Overview of crystals of space group Pmm2 that contain nitrogen with calculated density and mean nearest-neighbour distance

We calculate the density and mean nearest-neighbour distance of 10 crystals of space group Pmm2 that contain nitrogen with r2SCAN, using the unnamed plane-wave code, and collect the values in the table below. We take the mean atomic mass from the formula, not from the calculations.

```
crystal    density (g/cm³)  mean nearest-neighbour distance (Å)  mean atomic mass (u)
AlGaBiN              6.807                                 2.16                 79.92
NbWCN               11.757                                 2.19                 75.69
Ta2WMoN4            13.860                                 2.20                 87.21
NbVCN                7.018                                 2.15                 42.47
TaWCN               15.290                                 2.21                 97.70
ScAlIn2N4            6.567                                 2.17                 44.70
AlGaSbN              5.212                                 2.13                 58.12
AlGaPN               3.889                                 2.07                 35.42
AlGaAsN              4.804                                 2.10                 46.41
ZrHfTi2N4            8.184                                 2.18                 52.68
```

Ranking the crystals by mean nearest-neighbour distance and by density gives broadly similar orders, with a larger mean nearest-neighbour distance usually meaning a higher density. The tendency does not hold between ScAlIn2N4 and NbVCN: the mean nearest-neighbour distance is 2.17 Å for ScAlIn2N4 and 2.15 Å for NbVCN, but the density is 6.567 g/cm³ for ScAlIn2N4 and 7.018 g/cm³ for NbVCN, so ScAlIn2N4 has the lower density. The 3 crystals that contain tungsten have a mean density of 13.636 g/cm³, the others a mean of 6.069 g/cm³.